For 12 crystals of space group C2/m that contain oxygen, we calculated the Young's modulus, bulk modulus and density with MACE-MPA-0 in MACE, and the results are listed in the table.

```
crystal      Young's modulus (GPa)  bulk modulus (GPa)  density (g/cm³)
Sc3Ga4InO12                 198.69              167.07             5.19
ZnCd2O3                     128.49              134.87             7.52
LaTaGe2O6                    97.57               81.92             6.18
ZrHfGe2O8                   256.92              194.96             6.61
Ti3GeO8                     271.19              198.13             4.56
FeRuBi2O6                    98.57              106.22             8.52
Mg2ZnCd3O6                  151.07              136.78             6.49
LaTaPb2O6                    98.06              104.58             8.71
Bi4SbBrO4                    72.71               67.20             8.92
Na2Al3AgO6                  172.97              139.70             4.44
In4GeO8                     103.78               76.43             5.96
LaTaSn2O6                   102.79               85.93             6.82
```

If we sort the table by density, Bi4SbBrO4 comes out on top with 8.92 g/cm³ and Na2Al3AgO6 at the bottom with 4.44 g/cm³. Here density and Young's modulus tend to go in opposite directions: where the density is higher, the Young's modulus is mostly lower. A counterexample is ZnCd2O3, which has a higher density than LaTaGe2O6 (7.52 g/cm³ against 6.18 g/cm³) and still a Young's modulus that is higher (128.49 GPa against 97.57 GPa). ZrHfGe2O8 and Mg2ZnCd3O6 have nearly the same density, 6.61 g/cm³ and 6.49 g/cm³, but clearly different Young's moduli: 256.92 GPa and 151.07 GPa. Here is a clean trend down a group: LaTaGe2O6 6.18 g/cm³, LaTaSn2O6 6.82 g/cm³, LaTaPb2O6 8.71 g/cm³. The density rises with each step.